## Elemental crystals: maximum zone-centre phonon frequency without LO shift and longitudinal speed of sound

Below are PBE results for 9 elemental crystals. The calculations were run in GPAW and give the maximum zone-centre phonon frequency without LO shift and longitudinal speed of sound of each crystal.

| crystal | structure | max. phonon at Γ, no LO shift (cm⁻¹) | longitudinal speed of sound (km/s) |
|---|---|---|---|
| Te | P3_121 | 129.6 | 2.624 |
| Zr | hcp | 149.9 | 4.636 |
| Sn | diamond | 175.2 | 3.451 |
| Ti | hcp | 182.1 | 6.094 |
| Rh | hcp | 236.7 | 5.681 |
| Mg | hcp | 251.7 | 5.907 |
| Si | I4_1/amd | 327.2 | 7.693 |
| Si | Ia-3 | 437.0 | 8.033 |
| Si | diamond | 503.3 | 8.687 |

- The longitudinal speed of sound generally increases with the maximum zone-centre phonon frequency without LO shift. This holds for most, though not necessarily all, of the crystals.
- The trend does not hold for Sn and Zr. Sn has a higher maximum zone-centre phonon frequency without LO shift than Zr (175.2 cm⁻¹ and 149.9 cm⁻¹). Its longitudinal speed of sound of 3.451 km/s is still lower than the 4.636 km/s of Zr.
- Averaged over the 3 crystals that contain silicon, the maximum zone-centre phonon frequency without LO shift is 422.5 cm⁻¹. Averaged over the rest, it is 187.5 cm⁻¹.